The following table holds the formation energy and band gap of 8 crystals that contain gallium. All values come from calculations with SCAN in VASP.

\begin{tabular}{lrrr}
\hline
crystal & structure & formation energy (eV/atom) & band gap (eV) \\
\hline
ZnGa4CdO8 & F-43m & -1.94 & 2.6 \\
ScGaN2 & P3m1 & -1.21 & 2.5 \\
Ga2CdS4 & I-4 & -0.82 & 2.7 \\
Al3Ga2In3N8 & Pm & -0.76 & 1.5 \\
Ga3InN4 & P-4m2 & -0.45 & 1.2 \\
AlGa2In3N6 & P31m & -0.45 & 0.9 \\
GaInAs2 & P3m1 & -0.31 & 0.0 \\
GaInSbAs & P3m1 & -0.23 & 0.0 \\
\hline
\end{tabular}

The formation energy spans from -1.94 eV/atom for ZnGa4CdO8 to -0.23 eV/atom for GaInSbAs. The formation energy and the band gap tend to run in opposite directions: where the formation energy is higher, the band gap is usually smaller. A comparison of Ga2CdS4 and ZnGa4CdO8 runs against this tendency. Ga2CdS4 has the higher formation energy of the two (-0.82 eV/atom against -1.94 eV/atom), while its band gap (2.7 eV) is larger than that of ZnGa4CdO8 (2.6 eV). The mean formation energy is -0.44 eV/atom among the 5 crystals that contain indium and -1.32 eV/atom among the others.